**Results for crystals of space group P3m1: longitudinal speed of sound and Young's modulus**

Below are longitudinal speed of sound and Young's modulus for 9 crystals of space group P3m1, as obtained from calculations with PET-OMat-S in UPET 0.3.1.

```
crystal      longitudinal speed of sound (km/s)  Young's modulus (GPa)
Ti3Al2Mo3C4                                7.51                  284.5
TaNbC                                      5.62                  262.0
NiPtRh2                                    4.95                  221.1
FeNiPt                                     4.83                  220.3
AlCuRh                                     5.39                  157.1
AlNiCu                                     5.53                  138.4
Ga3SbAs2                                   4.33                   80.8
EuSnN2                                     4.01                   52.3
BeCd2Te3                                   3.34                   42.0
```

A higher Young's modulus mostly goes with a higher longitudinal speed of sound in this table. Compared with AlNiCu, NiPtRh2 has a higher Young's modulus (221.1 GPa against 138.4 GPa) but a lower longitudinal speed of sound (4.95 km/s against 5.53 km/s), contrary to the tendency. The highest Young's modulus in the table belongs to Ti3Al2Mo3C4 (284.5 GPa), the lowest to BeCd2Te3 (42.0 GPa).